## Values of density of states near the Fermi level, distance to the site's neighbours and change in volume per atom in point defects in crystals that contain gold

Below are 8 point defects in crystals that contain gold with their density of states near the Fermi level, distance to the site's neighbours and change in volume per atom, each calculated with PBEsol using the unnamed plane-wave code.

| crystal | crystal structure | defect | DOS within 0.4 eV of the Fermi level (states/eV per atom) | mean distance to neighbours (Å) | change in volume (%) |
|---|---|---|---|---|---|
| MnAlFeAu | F-43m | Cu-doped, cell of 32 atoms | 0.610 | 2.50 | -1.5 |
| CaAu2Ge2 | I4/mmm | Al-doped, cell of 25 atoms | 0.340 | 2.51 | -0.2 |
| LiGaAu | half-Heusler | 12.5% Cu | 0.410 | 2.57 | -0.9 |
| Ba3Zn2Au2P4 | P-3m1 | Hg-doped, cell of 44 atoms | 0.193 | 2.64 | 0.7 |
| In2NiAu | C2/m | 16.7% Pt | 0.397 | 2.77 | 1.5 |
| TiAu2 | I4/mmm | Zn-doped, cell of 27 atoms | 0.737 | 2.78 | -0.4 |
| CuAu5Sn6 | C2/m | Ag-doped, cell of 36 atoms | 0.398 | 2.82 | 0.0 |
| Ag3Au | I4/mmm | In-doped, cell of 32 atoms | 0.269 | 2.90 | 0.7 |

In most pairs of crystals, the one with the higher density of states near the Fermi level has the smaller change in volume per atom. Against the trend, the change in volume per atom of In2NiAu with 16.7% Pt is larger than that of Hg-doped Ba3Zn2Au2P4, 1.5 % against 0.7 %, although its density of states near the Fermi level is higher, 0.397 states/eV per atom against 0.193 states/eV per atom. The table places Zn-doped TiAu2 at the top in density of states near the Fermi level with 0.737 states/eV per atom and Hg-doped Ba3Zn2Au2P4 at the bottom with 0.193 states/eV per atom.